This table holds calculated values, not measured ones: the lattice parameter a and Fermi velocity of 7 crystals of the Cu3Au type, obtained with r2SCAN in GPAW 26.7.0.

```
crystal	a (Å)	mean Fermi velocity (×10⁵ m/s)
V3Cu	3.738	2.3
V3Ag	3.864	2.4
V3Au	3.867	2.6
TaRh3	3.881	5.5
NbZn3	3.903	5.7
HfZn3	4.004	5.2
Li3La	4.827	1.3
```

Knowing the lattice parameter a of a crystal in this table tells me little about its Fermi velocity. The highest Fermi velocity in the table belongs to NbZn3, at 5.7 ×10⁵ m/s, and the lowest to Li3La, at 1.3 ×10⁵ m/s. The series V3Cu 2.3 ×10⁵ m/s, V3Ag 2.4 ×10⁵ m/s, V3Au 2.6 ×10⁵ m/s differs in a single element, taken from successive rows of one group, and the Fermi velocity grows from each member to the next.